For 7 crystals of space group R-3m, the table reports elastic constant C12 and density. All entries come from PET-OMAD-S calculations run in UPET.

```
crystal   C12 (GPa)  density (g/cm³)
W2SiC           269           13.558
Ba2N             18            4.644
SrP2C            25            2.254
VGaS2            40            4.518
GaAuO2           96           10.378
Rb3Lu2P3         25            3.742
ScNbC2          106            5.850
```

W2SiC has the highest elastic constant C12 in the table, at 269 GPa, and Ba2N the lowest, at 18 GPa. In general, a higher elastic constant C12 goes with a higher density in this table. SrP2C and Ba2N run against this tendency: SrP2C has the higher elastic constant C12 of the two (25 GPa against 18 GPa), yet its density is lower (2.254 g/cm³ against 4.644 g/cm³).